We calculate the outward shift of the neighbours and maximum shift of a host atom of 15 zinc vacancies. We use r2SCAN and run the calculations in the unnamed plane-wave code. The table below shows the results.

| crystal | crystal structure | defect | mean outward shift of neighbours (Å) | max. shift of a host atom (Å) |
|---|---|---|---|---|
| ZnCdSn2As4 | I-4 | Zn vacancy, cell of 39 atoms | −0.2 | 0.236 |
| ThZn4 | I4/mmm | Zn vacancy (5-fold site), −1.5% biaxial strain in the (001) plane, cell of 24 atoms | −0.2 | 0.176 |
| ZnCd3HgSe5 | Cm | Zn vacancy, cell of 39 atoms | −0.1 | 0.373 |
| Zn3Cd2Se4S | R3m | Zn vacancy (site 1 of 3), cell of 29 atoms | −0.1 | 0.273 |
| ZnCuS2 | P-4m2 | Zn vacancy, cell of 31 atoms | −0.1 | 0.087 |
| ZnS | zinc blende | Zn vacancy, cell of 31 atoms | 0.0 | 0.053 |
| MgZnTe2 | R3m | Zn vacancy (site 1 of 2), cell of 31 atoms | 0.0 | 0.130 |
| Zn5Cd2Se2S5 | R3m | Zn vacancy (site 1 of 5), cell of 41 atoms | 0.0 | 0.218 |
| MgZn4SeS4 | R3m | Zn vacancy (site 3 of 4), cell of 29 atoms | 0.0 | 0.083 |
| La2MgZn3Al4 | P-4m2 | Zn vacancy (4-fold site), cell of 29 atoms | 0.0 | 0.044 |
| ZnCO3 | R-3c | Zn vacancy, cell of 39 atoms | 0.1 | 0.174 |
| Ti2ZnCdO6 | R3 | Zn vacancy, cell of 39 atoms | 0.1 | 0.169 |
| Zn2BiSbO6 | R-3 | Zn vacancy, cell of 39 atoms | 0.2 | 0.343 |
| KZnF3 | cubic perovskite | Zn vacancy, cell of 34 atoms | 0.2 | 0.233 |
| Mg2ZnCdO4 | Cm | Zn vacancy, cell of 31 atoms | 0.3 | 0.496 |

We find no clear link between the maximum shift of a host atom and the outward shift of the neighbours in these crystals.